Crystals of three elements and their volume per atom and Young's modulus

Below you'll find volume per atom and Young's modulus for 12 crystals of three elements. These are calculated values. I used VASP 6.6.1 with LDA.

```
crystal     structure  volume per atom (Å³)  Young's modulus (GPa)
AsPI6              R3                33.238                   28.9
K2HCl          P4/mmm                25.876                   29.8
BaAgAs       P6_3/mmc                25.857                   87.3
AlInP2          P-4m2                22.319                  101.8
Sc3AuN          Pm-3m                16.020                  159.5
TiAlCu   half-Heusler                15.402                  166.6
B3P2N            Cmcm                12.841                  148.5
Li2TeO3            Cc                11.729                   68.7
ZrTiN2         P4/mmm                10.518                  444.3
Sc3TiN4         Pm-3m                10.377                  460.7
WMoN2            Pmm2                 9.887                  461.9
Ti2VB6           R-3m                 7.966                  615.8
```

There is a rough inverse trend. A higher Young's modulus mostly comes with a smaller volume per atom. It doesn't hold for every pair. Sc3AuN has a Young's modulus of 159.5 GPa and Li2TeO3 one of 68.7 GPa. Still, the volume per atom of Sc3AuN (16.020 Å³) is larger than that of Li2TeO3 (11.729 Å³). The mean Young's modulus is 421.8 GPa for the 4 crystals that contain titanium. For all others it is 135.8 GPa.